### Crystals with the Heusler structure that contain platinum: calculated Young's modulus and Fermi velocity

Calculated values of the Young's modulus and Fermi velocity are presented for 8 crystals with the Heusler structure that contain platinum. The calculations were carried out with VASP at the PBEsol level. The mean atomic mass is not a calculated quantity but follows directly from the chemical formula.

```
crystal	Young's modulus (GPa)	mean atomic mass (u)	mean Fermi velocity (×10⁵ m/s)
LiIn2Pt	94.6	107.9	10.82
LiGa2Pt	100.8	85.4	10.74
LiCd2Pt	74.6	106.7	10.45
LiAl2Pt	176.0	64.0	10.01
LiMg2Pt	96.3	62.7	8.13
Ti2CrPt	205.1	85.7	3.00
Ti2NbPt	198.2	95.9	2.82
Ti2VPt	186.8	85.4	2.67
```

A higher Fermi velocity is, for the most part, accompanied by a lower Young's modulus. One exception is Ti2CrPt relative to Ti2VPt. The Fermi velocity is 3.00 ×10⁵ m/s for Ti2CrPt and 2.67 ×10⁵ m/s for Ti2VPt, but the Young's modulus of Ti2CrPt, 205.1 GPa, is higher than the 186.8 GPa of Ti2VPt. Of the crystals considered, Ti2CrPt has the highest Young's modulus, at 205.1 GPa, whereas LiCd2Pt has the lowest, at 74.6 GPa.